## Table of band gap, volume per atom, formation energy and density for crystals that contain lithium

This table covers 11 crystals that contain lithium. For each crystal it gives the band gap, volume per atom, formation energy and density. The values come from calculations with optB88-vdW, run in CP2K.

\begin{tabular}{lrrrrr}
\hline
crystal & structure & band gap (eV) & volume per atom (Å³) & formation energy (eV/atom) & density (g/cm³) \\
\hline
LiCl & I4/mmm & 5.575 & 19.9 & -2.026 & 1.8 \\
Li2BrCl & P3m1 & 5.033 & 22.7 & -1.963 & 2.4 \\
LiAlS2 & R-3m & 2.567 & 16.0 & -1.491 & 2.5 \\
KLiSn4Br10 & I422 & 2.330 & 31.2 & -1.279 & 4.4 \\
LiCuBrCl & P3m1 & 0.976 & 22.1 & -1.195 & 3.5 \\
NaLiTaNbS6 & R3 & 0.881 & 20.8 & -1.160 & 4.0 \\
LiCuCl2 & P4/mmm & 0.295 & 17.0 & -1.267 & 3.5 \\
Li2CuAs & P6\_3/mmc & 0.000 & 15.3 & -0.534 & 4.1 \\
LiIn & R-3m & 0.000 & 22.1 & -0.188 & 4.6 \\
Li2CuSb & P6\_3/mmc & 0.000 & 18.7 & -0.425 & 4.4 \\
LiAgTcCl6 & R3 & 0.000 & 22.1 & -1.085 & 3.6 \\
\hline
\end{tabular}

In most cases, the crystal with the higher density also has the higher formation energy. Compare KLiSn4Br10 with LiAgTcCl6. The density is higher for KLiSn4Br10 (4.4 g/cm³ against 3.6 g/cm³). The formation energy is lower for KLiSn4Br10 (−1.279 eV/atom against −1.085 eV/atom). This runs against the tendency. 5 crystals in the table contain chlorine. Their mean density is 3.0 g/cm³. The mean for the other crystals is 4.0 g/cm³.